**Computed elastic constant C12, Debye temperature and longitudinal speed of sound of crystals that contain oxygen**

The elastic constant C12, Debye temperature and longitudinal speed of sound given here for 11 crystals that contain oxygen were obtained by calculation, using PBEsol as implemented in VASP.

| crystal | C12 (GPa) | elastic Debye temperature (K) | longitudinal speed of sound (km/s) |
|---|---|---|---|
| LiAlO2 (P4_12_12) | 72.6 | 662.0 | 7.918 |
| AlCuO2 (R-3m) | 77.1 | 620.3 | 7.550 |
| WO3 (P6/mmm) | 91.5 | 570.5 | 7.306 |
| K2NbBiO6 (Fm-3m) | 53.0 | 565.6 | 6.897 |
| Ba2TaSnO6 (P4/mmm) | 84.1 | 439.5 | 5.618 |
| CeO (rock salt) | 66.7 | 427.5 | 5.707 |
| LuScO3 (P-3m1) | 173.8 | 353.1 | 5.501 |
| Sn2SeO3 (R-3m) | 43.0 | 346.6 | 4.758 |
| Ba2MnTeO6 (Fm-3m) | 125.9 | 334.2 | 5.223 |
| ZnCdO2 (R3m) | 89.9 | 274.8 | 4.889 |
| Ba3GeO (Pm-3m) | 21.7 | 234.1 | 3.750 |

The highest longitudinal speed of sound in the table belongs to LiAlO2, at 7.918 km/s. The lowest belongs to Ba3GeO, at 3.750 km/s. There is a tendency, with some exceptions, for the longitudinal speed of sound to be higher in crystals where the Debye temperature is higher. Not every pair follows the trend. Ba2TaSnO6, whose Debye temperature is higher than that of CeO (439.5 K versus 427.5 K), has a longitudinal speed of sound of 5.618 km/s, which is lower than the 5.707 km/s found for CeO. Averaged over the 3 crystals that contain barium, the longitudinal speed of sound is 4.864 km/s. For the remaining crystals the mean is 6.316 km/s.